Surface energy relative to the bulk and H2 and ionisation energy, computed for films that contain germanium

The table below lists surface energy relative to the bulk and H2 and ionisation energy for 7 films that contain germanium, all calculated with PBEsol in GPAW 26.7.0.

\begin{tabular}{lrrrr}
\hline
crystal & crystal structure & film & surface energy against bulk and H2 (J/m²) & ionisation energy (eV) \\
\hline
GeSn(11-20) & wurtzite & 4.3 Å, H-capped & 0.41 & 5.3 \\
Si2Ge3Sn(100) & I-4m2 & 4.0 Å, H-capped & 0.29 & 4.7 \\
Si3Ge2Sn(010) & Imm2 & 6.0 Å, H-capped & 0.26 & 4.5 \\
SiGe(110) & zinc blende & 7.9 Å, H-capped & 0.26 & 4.6 \\
Si3Ge(11-20) & R3m & 9.7 Å, H-capped & 0.22 & 4.6 \\
Si5Ge(100) & Imm2 & 5.8 Å, H-capped & 0.21 & 4.8 \\
SiGeSn2(11-20) & P3m1 & 6.3 Å, H-capped & 0.18 & 5.0 \\
\hline
\end{tabular}

In this set, the ionisation energy does not follow the surface energy relative to the bulk and H2 in any recognizable way. Of the crystals listed, GeSn(11-20) has the highest ionisation energy, 5.3 eV, and Si3Ge2Sn(010) the lowest, 4.5 eV.